We compute the electron affinity and ionisation energy of 8 films that contain antimony with PBEsol, using GPAW 26.7.0, and collect the results in the table. The structures come from a prior relaxation with r2SCAN.

| crystal | crystal structure | film | electron affinity (eV) | ionisation energy (eV) |
|---|---|---|---|---|
| Al2GaSb3(010) | Imm2 | 6.5 Å | 4.6 | 4.70 |
| ZnSnSb2(110) | I-42d | 8.9 Å | 4.3 | 4.47 |
| Al2SbP(11-20) | R3m | 8.3 Å | 4.2 | 5.17 |
| Al2GaSb2As(010) | Imm2 | 12.7 Å | 4.2 | 4.66 |
| InSb(110) | zinc blende | 11.5 Å | 3.9 | 4.45 |
| Na3Sb(0001) | P6_3/mmc | 4.8 Å | 2.2 | 2.79 |
| GaIn2Sb3(010) | Imm2 | 20.3 Å | 4.3 | 4.46 |
| KCdSb(100) | P4/nmm | 9.6 Å | 2.8 | 3.15 |

A larger electron affinity tends to go with a higher ionisation energy in this set. One exception involves ZnSnSb2(110) and Al2SbP(11-20). The electron affinity of ZnSnSb2(110) is larger (4.3 eV against 4.2 eV), but its ionisation energy is lower (4.47 eV against 5.17 eV).